**Crystals that contain vanadium: maximum atomic spin moment and formation energy**

For this table we took 9 crystals that contain vanadium and ran PBE calculations in CP2K to get their maximum atomic spin moment and formation energy. The mean atomic mass column came from the formulas, not from the calculations.

| crystal | structure | mean atomic mass (u) | max. spin moment of an atom (μB) | formation energy (eV/atom) |
|---|---|---|---|---|
| VBrN | Cmmm | 48.28 | 1.339 | -0.3987 |
| HfVO4 | I-4m2 | 48.90 | 1.191 | -2.9069 |
| V3CrTe6 | R-3 | 97.04 | 3.587 | -0.3384 |
| NaLuVO4 | I4mm | 44.70 | 0.859 | -2.5476 |
| Hf2TiVO8 | P2/m | 48.65 | 1.117 | -3.0750 |
| HfTi2VSe8 | P2 | 79.74 | 1.572 | -0.8621 |
| Zr2VRu3Si3 | Amm2 | 68.98 | 1.490 | -0.7714 |
| NaYVO4 | I4mm | 32.40 | 0.857 | -2.6073 |
| TiVO4 | Imm2 | 27.13 | 1.126 | -2.6598 |

We saw formation energy follow maximum atomic spin moment in the main, so that a larger maximum atomic spin moment usually went with a higher formation energy. An exception we marked was HfVO4. Its maximum atomic spin moment of 1.191 μB was larger than the 0.859 μB of NaLuVO4, but its formation energy of -2.9069 eV/atom came out lower than the -2.5476 eV/atom of NaLuVO4. Likewise, when we put Hf2TiVO8 next to NaYVO4, Hf2TiVO8 had the larger maximum atomic spin moment at 1.117 μB compared with 0.857 μB, but for formation energy it was the other way round from what the trend suggested, with -3.0750 eV/atom for Hf2TiVO8 being lower than -2.6073 eV/atom for NaYVO4. Of all the crystals, V3CrTe6 had the highest formation energy, -0.3384 eV/atom, and Hf2TiVO8 had the lowest formation energy, -3.0750 eV/atom.